# Results for sheets that contain sulfur: work function and mean nearest-neighbour distance

In this experiment the work function and mean nearest-neighbour distance of 16 sheets that contain sulfur were computed with PBE+D3(BJ), and GPAW was used for all runs. The table collects the results.

| crystal | form | work function (eV) | mean nearest-neighbour distance (Å) |
|---|---|---|---|
| Cr2SeS2 | parallel, S over Cr | 5.03 | 2.2484 |
| Nb2CS2 | 2 layers | 5.61 | 2.3257 |
| VWS4 | 2 layers | 5.88 | 2.3622 |
| TiVS4 | single layer | 5.60 | 2.3707 |
| ReW2S6 | single layer | 4.01 | 2.4067 |
| TiS2 | parallel, S over Ti | 5.83 | 2.4141 |
| NbWS4 | single layer | 5.87 | 2.4223 |
| TaMoS4 | single layer | 5.92 | 2.4272 |
| Ta2PdSe2S4 | 2 layers | 5.49 | 2.4404 |
| NbWSeS3 | 2 layers | 5.91 | 2.4442 |
| PtSeS | 4 layers | 4.51 | 2.4501 |
| MoSnS4 | single layer | 5.88 | 2.4526 |
| Pt2Se3S | 2 layers | 4.63 | 2.4640 |
| TaSnS4 | single layer | 5.53 | 2.4935 |
| NbSnSe2S2 | single layer | 5.51 | 2.5262 |
| Hf3TaSe7S | single layer | 4.97 | 2.5896 |

No crystal here exceeds Hf3TaSe7S in mean nearest-neighbour distance, which reaches 2.5896 Å, and none falls below Cr2SeS2, which comes to 2.2484 Å. Sorting by mean nearest-neighbour distance does not put the work function values into any recognisable order. Although MoSnS4 (2.4526 Å) and Pt2Se3S (2.4640 Å) hardly differ in mean nearest-neighbour distance, the work function is 5.88 eV for the first and 4.63 eV for the second.